The maximum zone-centre phonon frequency without LO shift and Debye temperature of 20 crystals of two elements were calculated with vdW-DF-cx in SIESTA, and the results are collected in the following table.

| crystal | max. phonon at Γ, no LO shift (cm⁻¹) | elastic Debye temperature (K) |
|---|---|---|
| LuAu (CsCl type) | 103.01 | 216 |
| YPb3 (Cu3Au type) | 125.11 | 119 |
| YIn3 (Cu3Au type) | 168.31 | 232 |
| Mg2Sn (antifluorite) | 231.45 | 321 |
| NaF (rock salt) | 236.74 | 467 |
| NbMo2 (Fmmm) | 239.89 | 432 |
| ReMo2 (Fmmm) | 243.59 | 420 |
| CuIr (WC type) | 246.33 | 337 |
| GaAs (zinc blende) | 262.14 | 323 |
| Mg2Ge (antifluorite) | 264.83 | 443 |
| CoMo2 (Fmmm) | 267.39 | 393 |
| VGa (P4/mmm) | 283.72 | 400 |
| InP (zinc blende) | 298.51 | 286 |
| ScN (rock salt) | 309.00 | 903 |
| CaAl2 (P6/mmm) | 351.97 | 497 |
| ZrN (rock salt) | 497.27 | 672 |
| HfN (rock salt) | 509.53 | 496 |
| TiN (rock salt) | 545.06 | 941 |
| ZrO2 (P4_2/nmc) | 645.30 | 553 |
| GaN (wurtzite) | 659.83 | 614 |

The Debye temperature is highest for TiN, at 941 K, and lowest for YPb3, at 119 K. If we order the crystals by maximum zone-centre phonon frequency without LO shift, the Debye temperature mostly increases along the list, so a higher maximum zone-centre phonon frequency without LO shift tends to come with a higher Debye temperature. A case that runs against it is InP, whose maximum zone-centre phonon frequency without LO shift of 298.51 cm⁻¹ exceeds the 236.74 cm⁻¹ of NaF, while its Debye temperature of 286 K is lower than the value for NaF, 467 K. If we split the table, the 5 crystals that contain nitrogen come to a mean Debye temperature of 725 K, and the remaining ones to 363 K.